We calculate the effective electron mass, effective hole mass and minimum direct gap of 14 crystals that contain cadmium. We use PBEsol and run the calculations in SIESTA. The table below shows the results. Before these calculations we relax all structures with r2SCAN. The formula fixes the mean atomic mass. The calculations do not produce it. Keep in mind that calculations of this kind cannot tell us whether every crystal here can be made. Some are only known on paper.

```
crystal,mean atomic mass (u),electron mass (mₑ),hole mass (mₑ),minimum direct gap (eV)
In2CdF4 (I4/mmm),59.72,0.490,2.48,2.56
K4CdAs2 (R-3m),59.81,0.226,1.90,0.74
CdCO3 (R-3c),34.48,0.586,1.70,3.79
NaCdBO3 (C2/c),32.37,0.436,1.65,2.03
CdSn2O3 (C2/m),66.30,0.429,1.30,1.63
ZnGa2In2CdO8 (Pm),48.20,0.165,1.15,0.90
Ga2CdS4 (spinel),54.30,0.107,0.69,1.62
MgCd5S6 (P31m),64.89,0.152,0.43,1.54
Cd2Ag4GeSnS8 (Pm),69.01,0.114,0.33,0.54
ZnCd2S3 (Imm2),64.40,0.134,0.32,1.36
Mg2Cd3Te5 (R3m),102.38,0.097,0.26,1.16
Cd5TeSe2S2 (I-4m2),91.17,0.067,0.19,0.51
MgCd2Hg3S6 (P3m1),86.94,0.061,0.19,0.39
Cd8Te7Se (Pmm2),116.97,0.051,0.13,0.55
```

The effective electron mass ranges from 0.051 mₑ for Cd8Te7Se to 0.586 mₑ for CdCO3. Crystals with a larger effective hole mass mostly have a larger effective electron mass as well. NaCdBO3 has an effective hole mass of 1.65 mₑ and an effective electron mass of 0.436 mₑ. K4CdAs2 has a larger effective hole mass, 1.90 mₑ. Its effective electron mass, 0.226 mₑ, is nonetheless smaller. This pair goes against the trend. Group the crystals. Those that contain oxygen (4 of them) average 0.404 mₑ in effective electron mass. The remaining ones average 0.150 mₑ.